**Worked example: surface energy, minimum direct gap, mean nearest-neighbour distance and electron affinity of films with (001) faces**

We start with a table of 9 films with (001) faces. Its columns show the surface energy, minimum direct gap, mean nearest-neighbour distance and electron affinity, each calculated with VASP at the PBEsol level.

\begin{tabular}{lrrrrrr}
\hline
crystal & crystal structure & film & surface energy (J/m²) & minimum direct gap (eV) & mean nearest-neighbour distance (Å) & electron affinity (eV) \\
\hline
NaPF6(001) & Fm-3m & 11.7 Å & 0.10 & 7.1 & 1.703 & 2.2 \\
MgGeO3(001) & C2/c & 10.2 Å & 1.13 & 2.6 & 1.793 & 3.8 \\
NaReO4(001) & I4\_1/a & 11.5 Å & 0.19 & 3.4 & 1.870 & 4.6 \\
Zn2Te3O8(001) & C2/c & 11.5 Å & 0.41 & 3.3 & 1.914 & 2.6 \\
TiO2(001) & I4\_1/amd & 11.9 Å & 1.18 & 1.8 & 1.929 & 4.8 \\
Sb2O3(001) & Pccn & 8.1 Å & 0.78 & 2.1 & 2.005 & 3.6 \\
Mg2ZnO3(001) & C2/m & 11.3 Å & 1.44 & 2.4 & 2.039 & 3.7 \\
K3SbS4(001) & I-43m & 7.7 Å & 0.25 & 2.3 & 2.639 & 3.6 \\
RbBr(001) & rock salt & 10.2 Å & 0.10 & 4.3 & 3.403 & 1.6 \\
\hline
\end{tabular}

The largest minimum direct gap in this table is that of NaPF6(001), 7.1 eV, while the smallest is that of TiO2(001), 1.8 eV. There is a tendency here: the higher the surface energy, the smaller the minimum direct gap. It does not hold for every pair. Compared with K3SbS4(001), MgGeO3(001) has the higher surface energy (1.13 J/m² against 0.25 J/m²), yet its minimum direct gap of 2.6 eV is larger than the 2.3 eV of K3SbS4(001).